### Exercise on sheets that contain selenium: effective hole mass and minimum direct gap

We start from 7 sheets that contain selenium. For each of them the table gives the effective hole mass and minimum direct gap, calculated at the rev-vdW-DF2 level with VASP. The structures used here were not relaxed with the same method: they had been relaxed with PBE+D3(BJ) beforehand.

| crystal | form | hole mass (mₑ) | minimum direct gap (eV) |
|---|---|---|---|
| MoSeS | single layer | 0.6 | 1.680 |
| ZrSeS | 5 layers | 0.2 | 1.093 |
| W2SeS3 | single layer | 0.4 | 1.817 |
| InSe | 2 layers | 1.8 | 1.032 |
| HfSe2 | 4 layers | 0.2 | 1.339 |
| WMoTeSe3 | single layer | 0.6 | 1.345 |
| Sn4Se5S3 | 2 layers | 0.3 | 0.760 |

For these crystals, the effective hole mass and the minimum direct gap appear to vary independently of each other. The minimum direct gap ranges from 0.760 eV for Sn4Se5S3 to 1.817 eV for W2SeS3.